## Results for crystals of space group P2_1/m: density and Young's modulus

Each of the 12 crystals of space group P2_1/m in the table was calculated with PET-MAD-S 1.6 in UPET, and the rows give the resulting density and Young's modulus.

| crystal | density (g/cm³) | Young's modulus (GPa) |
|---|---|---|
| SiSn2N4 | 5.3 | 128.9 |
| TiPdSi2 | 5.9 | 87.6 |
| BaSrZn2N2F2 | 5.8 | 80.2 |
| Ge2SnN4 | 5.5 | 157.4 |
| Ba2BrClF2 | 4.8 | 49.7 |
| CdSb2 | 6.9 | 47.9 |
| ReMoO6 | 5.9 | 222.7 |
| ZrTi3Si4 | 4.6 | 226.2 |
| SrSeO3 | 4.7 | 74.6 |
| NbMoAs2 | 8.2 | 184.3 |
| ZrTaSi2 | 8.4 | 256.3 |
| In2CuSn | 7.7 | 32.2 |

Of all crystals in the table, ZrTaSi2 has the highest density, at 8.4 g/cm³, and ZrTi3Si4 the lowest, at 4.6 g/cm³. In these data the Young's modulus does not follow the density in any evident way.